Notes on band gap and energy above the bulk of sheets that contain sulfur

For 7 sheets that contain sulfur I calculated the band gap and energy above the bulk with LDA, using Quantum ESPRESSO 7.5. The results are in the table.

| crystal | form | band gap (eV) | energy above the bulk (J/m²) |
|---|---|---|---|
| SiS2 | 3 layers | 1.22 | 0.15 |
| NbS2 | 3 layers | 0.00 | 0.27 |
| WS2 | 2 layers | 1.34 | 0.20 |
| PtS2 | 4 layers | 0.25 | 0.34 |
| MoS2 | 4 layers | 0.86 | 0.21 |
| ZrSeS | 3 layers | 0.34 | 0.23 |
| ZrS2 | 3 layers | 0.80 | 0.22 |

As a rule in this table, a larger band gap goes together with a lower energy above the bulk. I note WS2 against SiS2 as an exception: the band gap is 1.34 eV vs. 1.22 eV, so the band gap of WS2 is larger, while its energy above the bulk, 0.20 J/m², is higher than the 0.15 J/m² I get for SiS2. I get the largest band gap for WS2, at 1.34 eV, and the smallest band gap for NbS2, at 0.00 eV.